### Data set of point defects in crystals that contain magnesium: gap between filled and empty levels and maximum atomic spin moment

Each row of the table is one of 10 point defects in crystals that contain magnesium, and the columns give its gap between filled and empty levels and maximum atomic spin moment. The numbers were calculated in the unnamed code with r2SCAN.

```
crystal      crystal structure                                             defect  gap between filled and empty levels (eV)  max. spin moment of an atom (μB)
MgZn3O4                     Cm                         Mn-doped, cell of 48 atoms                                      0.74                               4.0
Mg2VO3                    Immm                          S-doped, cell of 36 atoms                                      2.03                               2.3
MgZn4O5                 I4/mmm                         Cu-doped, cell of 50 atoms                                      0.69                               0.7
MgAl2O4                 spinel                       Al vacancy, cell of 27 atoms                                      0.00                               0.4
MgZnGe4O10                Amm2  Zn-on-Ge antisite (site 2 of 2), cell of 48 atoms                                      0.00                               0.3
MgZn3Te4                  Pmm2                         Sb-doped, cell of 32 atoms                                      0.56                               0.3
MgZnCd2S2O2               Amm2                       Cd vacancy, cell of 31 atoms                                      0.00                               0.3
MgPSe3                       –                  Bi-doped, sheet, cell of 40 atoms                                      0.91                               0.3
MgCN2                     R-3m           far pair of Ge dopants, cell of 64 atoms                                      0.49                               0.1
MgSiN2                  Pna2_1                                           3.12% Se                                      1.35                               0.1
```

In this table the gap between filled and empty levels and the maximum atomic spin moment show no clear relation. The 6 crystals that contain oxygen have a mean maximum atomic spin moment of 1.3 μB. The others have a mean of 0.2 μB.